## Crystals that contain tin: elastic constant C11 and band gap

Calculated with PBE in the unnamed plane-wave code, the elastic constant C11 and band gap of 10 crystals that contain tin are summarized in the following table.

| crystal | structure | C11 (GPa) | band gap (eV) |
|---|---|---|---|
| SiSnC2 | P6_3mc | 320.32 | 1.131 |
| SnC | R-3m | 199.00 | 0.000 |
| Zn2SnO4 | spinel | 182.05 | 0.432 |
| Si3Sn | P-4m2 | 139.60 | 0.229 |
| MnSn3Te4 | Pm-3m | 114.13 | 0.000 |
| Ge11Sn | P3m1 | 112.69 | 0.000 |
| Ca3SnO | Pm-3m | 106.89 | 0.000 |
| SiGe4Sn3 | P-43m | 83.13 | 0.000 |
| TiSn3S8 | R-3m | 69.80 | 0.551 |
| SnSeS | R3m | 67.25 | 0.612 |

Within this set, the elastic constant C11 shows no evident dependence on the band gap.